For 10 crystals of space group P4mm, I calculated volume per atom and density with SevenNet-0 in SevenNet, and the table collects them.

```
crystal       volume per atom (Å³)  density (g/cm³)
Mn2Co3Ni3                   11.175              8.6
Fe4AsP                      12.027              7.6
LiNbO3                      13.134              3.7
NiPtSiGe                    14.099             10.4
PbTiO3                      14.262              7.1
ZrTiSn2O6                   14.266              5.5
Sr2SnPbO6                   14.988              6.6
Y2BrClO2                    22.537              4.0
Ca6As2Br3Cl3                28.904              3.0
Ta3VS10                     33.125              3.3
```

The largest volume per atom in the table belongs to Ta3VS10 at 33.125 Å³, and the smallest to Mn2Co3Ni3 at 11.175 Å³. There is a tendency for density and volume per atom to move in opposite directions: where the density is higher, the volume per atom is usually smaller. Not every crystal follows the trend. For Sr2SnPbO6 the density is 6.6 g/cm³, higher than the 3.7 g/cm³ of LiNbO3, and still its volume per atom (14.988 Å³) is larger than that of LiNbO3 (13.134 Å³). Density is mean atomic mass over volume per atom. For Sr2SnPbO6 the mass is 60 u, for LiNbO3 it is 30 u, and this gap is large enough that Sr2SnPbO6 is the denser crystal despite its larger volume per atom.